### Point defects in crystals that contain oxygen compared by distance to the site's neighbours and change in volume per atom

These 13 point defects in crystals that contain oxygen are listed with their distance to the site's neighbours and change in volume per atom, which we calculated with SevenNet-l3i5 in SevenNet.

| crystal | crystal structure | defect | mean distance to neighbours (Å) | change in volume (%) |
|---|---|---|---|---|
| SrO | rock salt | 12.5% Ag | 2.6455 | -1.77 |
| Ba2MnMoO6 | Fm-3m | 12.5% Rb | 2.9889 | -0.76 |
| TaNO | C2/m | Re-doped, cell of 36 atoms | 2.0075 | -0.58 |
| CuO | P4_2/mmc | 12.5% N | 1.9188 | -0.58 |
| ScTaPb2O6 | Amm2 | Sb-doped, cell of 30 atoms | 2.0594 | -0.12 |
| LaAlO3 | R-3c | W-doped, cell of 40 atoms | 2.6542 | 0.03 |
| NbRuO4 | Cmmm | N-doped, cell of 24 atoms | 1.9784 | 0.11 |
| Ba2CuO3 | Immm | F-doped, cell of 30 atoms | 2.2760 | 1.07 |
| MgTi2O5 | Cmcm | S-doped, cell of 48 atoms | 2.3893 | 2.12 |
| TiZnO3 | R3c | P-doped, cell of 40 atoms | 2.3136 | 3.70 |
| Mg3ZnO4 | Cmmm | 8.33% Sb, −1% biaxial strain in the (001) plane | 2.2938 | 4.43 |
| GaPO4 | I-4 | V-doped, cell of 30 atoms | 1.7364 | 4.91 |
| TiO2 | P6_222 | 16.7% Br | 2.5303 | 16.84 |

Knowing the distance to the site's neighbours here tells you little about the change in volume per atom. Averaged over the 3 crystals that contain titanium, the change in volume per atom is 7.55 %, against 0.67 % for the rest.